Table of substitution energy, change in volume per atom and distance to the site's neighbours for niobium-doped crystals

I ran r2SCAN+D3(BJ) calculations in VASP for 12 niobium-doped crystals, and the table gives the substitution energy, change in volume per atom and distance to the site's neighbours that came out of them.

| crystal | crystal structure | defect | substitution energy (eV) | change in volume (%) | mean distance to neighbours (Å) |
|---|---|---|---|---|---|
| ZrHfTeS3 | P3m1 | Nb-doped, cell of 24 atoms | 2.6 | -1.84 | 2.5208 |
| ZrHfTeSe3 | Pm | Nb-doped, cell of 24 atoms | 2.4 | -2.25 | 2.6543 |
| Hf2TeSeS2 | Pm | Nb-doped, cell of 24 atoms | 2.1 | -1.62 | 2.6636 |
| ZrHfTe2Se2 | P-3m1 | Nb-doped, cell of 24 atoms | 1.5 | -1.96 | 2.8223 |
| TaS2 | R-3m | Nb-doped, cell of 24 atoms | 0.0 | -0.03 | 2.4770 |
| Ta2Se | P4/nmm | Nb-doped, cell of 24 atoms | -0.3 | -0.07 | 2.7818 |
| WS2 | P6_3/mmc | Nb-doped, cell of 24 atoms | -0.9 | 0.37 | 2.4358 |
| WMoTeSe3 | P3m1 | Nb-doped, cell of 24 atoms | -1.0 | 0.62 | 2.6525 |
| WMoSeS3 | P3m1 | Nb-doped, cell of 24 atoms | -1.0 | 0.34 | 2.4451 |
| WMoSe2S2 | P-3m1 | Nb-doped, cell of 36 atoms | -1.1 | 0.17 | 2.5032 |
| W2TeSeS2 | P3m1 | Nb-doped, cell of 24 atoms | -1.1 | 0.72 | 2.5889 |
| WSeS | P-6m2 | Nb-doped, cell of 24 atoms | -1.2 | 0.35 | 2.4538 |

On the whole, the substitution energy is lower where the change in volume per atom is larger, though not in every case. Nb-doped WS2 and Nb-doped WMoSe2S2 go against this: with 0.37 % against 0.17 %, Nb-doped WS2 has the larger change in volume per atom, while its substitution energy (-0.9 eV) is higher than that of Nb-doped WMoSe2S2 (-1.1 eV). Of all the crystals here, Nb-doped ZrHfTeS3 has the highest substitution energy (2.6 eV), while Nb-doped WSeS has the lowest (-1.2 eV). Averaged over the 4 crystals that contain hafnium, the substitution energy is 2.1 eV, compared with -0.8 eV for the remaining crystals.

The defects are neutral, and their energies are for atoms exchanged with the pure elements.